Basal-plane phonon-limited electron mobility at 300 K, maximum zone-centre phonon frequency without LO shift and minimum optical phonon frequency for a set of crystals that contain oxygen

PBEsol calculations in Quantum ESPRESSO give the basal-plane phonon-limited electron mobility at 300 K, maximum zone-centre phonon frequency without LO shift and minimum optical phonon frequency of the 11 crystals that contain oxygen listed here. The mobility also draws on other calculations: HSE06 bands from VASP, and GGA electron–phonon couplings from Quantum ESPRESSO.

| crystal | basal-plane phonon-limited electron mobility at 300 K (cm²/(V s)) | max. phonon at Γ, no LO shift (cm⁻¹) | min. optical phonon at Γ (cm⁻¹) |
|---|---|---|---|
| BeO (P4_2/mnm) | 424 | 975 | 180.57 |
| Mg3ZnO4 (P4/mmm) | 252 | 598 | 143.36 |
| SiO2 (rutile) | 340 | 932 | 218.38 |
| MgZn2O3 (P3m1) | 208 | 583 | 76.95 |
| BeO (wurtzite) | 457 | 868 | 322.49 |
| CaMgO2 (R-3m) | 191 | 511 | 208.27 |
| Mg2ZnO3 (I4/mmm) | 270 | 554 | 160.81 |
| AlInO3 (R3m) | 330 | 647 | 179.34 |
| GeO2 (I4_1/amd) | 368 | 796 | 192.03 |
| MgZnO2 (P-6m2) | 229 | 506 | 196.43 |
| SnO2 (I4_1/amd) | 282 | 727 | 144.27 |

The basal-plane phonon-limited electron mobility at 300 K is highest for BeO (wurtzite) and lowest for CaMgO2, at 457 cm²/(V s) and 191 cm²/(V s). As a rule, where the maximum zone-centre phonon frequency without LO shift is higher, the basal-plane phonon-limited electron mobility at 300 K is higher too.

Compare BeO (P4_2/mnm) with BeO (wurtzite): maximum zone-centre phonon frequency without LO shift 975 cm⁻¹ against 868 cm⁻¹, basal-plane phonon-limited electron mobility at 300 K 424 cm²/(V s) against 457 cm²/(V s). The maximum zone-centre phonon frequency without LO shift of BeO (P4_2/mnm) is higher, and still its basal-plane phonon-limited electron mobility at 300 K is lower. The 5 crystals that contain magnesium have a mean basal-plane phonon-limited electron mobility at 300 K of 230 cm²/(V s), the others one of 367 cm²/(V s).